### Maximum shift of a host atom, defect formation energy and outward shift of the neighbours of point defects in crystals that contain sulfur

For 10 point defects in crystals that contain sulfur, the maximum shift of a host atom, defect formation energy and outward shift of the neighbours were calculated at the PET-MAD-S 1.6+D3(BJ) level in UPET. The results are tabulated below.

| crystal | crystal structure | defect | max. shift of a host atom (Å) | defect formation energy (eV) | mean outward shift of neighbours (Å) |
|---|---|---|---|---|---|
| Zn6SeS5 | P3m1 | S vacancy (site 3 of 5), cell of 35 atoms | 0.67 | 4.3 | −0.350 |
| In2SeS | R3m | S vacancy, cell of 27 atoms | 0.35 | 3.0 | −0.330 |
| SiSnSe2S2 | C2 | S vacancy, +3% biaxial strain in the (001) plane, cell of 29 atoms | 0.62 | 2.1 | −0.214 |
| Ga2SeS | P3m1 | Ga-on-Se antisite (site 2 of 2), cell of 32 atoms | 0.27 | 3.4 | 0.234 |
| HfSn3SeS7 | P3m1 | Se-on-S antisite (site 4 of 7), cell of 36 atoms | 0.03 | 0.3 | 0.029 |
| ZnHgSeS | P3m1 | Zn vacancy (next to 3 S and 1 Se), cell of 31 atoms | 0.15 | 3.4 | −0.032 |
| Al4SeS3 | P3m1 | Se vacancy, cell of 31 atoms | 0.28 | 3.3 | −0.263 |
| Ga2In2Se3S | P3m1 | Se vacancy (site 3 of 3), cell of 31 atoms | 0.10 | 3.5 | −0.096 |
| CdHgSeS | P3m1 | Cd vacancy, cell of 35 atoms | 0.32 | 3.2 | −0.168 |
| MgSc2S4 | spinel | S vacancy, cell of 27 atoms | 0.41 | 4.9 | −0.048 |

The Ga-on-Se antisite in Ga2SeS came out with the largest outward shift of the neighbours, 0.234 Å. At the other end, the S vacancy in Zn6SeS5 gave −0.350 Å. Crystals with a larger maximum shift of a host atom generally had a smaller outward shift of the neighbours. Against the tendency, the S vacancy in MgSc2S4 shows a larger maximum shift of a host atom than the Se vacancy in Al4SeS3 (0.41 Å vs. 0.28 Å), while its outward shift of the neighbours is larger (−0.048 Å vs. −0.263 Å). The energies listed were for neutral defects, referenced to the pure elements as the source and sink of atoms.